Band gaps for a set of crystals of space group I-4m2 that contain tin

This section collects band gaps for 6 crystals of space group I-4m2 that contain tin. The values are results of WC calculations carried out with FLEUR. These calculations start from structures that had previously been relaxed with PBEsol. Note on the table: the mean atomic mass follows from the formula and is not an output of the calculations.

| crystal | band gap (eV) | mean atomic mass (u) |
|---|---|---|
| Si9Sn | 0.17 | 37.1 |
| GeSnO4 | 1.24 | 42.6 |
| Si5Sn | 0.18 | 43.2 |
| Ag2PdSnO4 | 0.00 | 63.1 |
| SiSn | 0.00 | 73.4 |
| SnBi | 0.00 | 163.8 |

A similar mean atomic mass does not imply a similar band gap here. For GeSnO4 the mean atomic mass is 42.6 u and the band gap 1.24 eV, for Si5Sn the mean atomic mass is 43.2 u and the band gap 0.18 eV. The mean atomic mass and the band gap tend to move in opposite directions: a higher mean atomic mass usually comes with a smaller band gap. Not every pair follows the rule. For GeSnO4 the mean atomic mass is 42.6 u and for Si9Sn it is 37.1 u, yet the band gap of GeSnO4 (1.24 eV) is larger than that of Si9Sn (0.17 eV).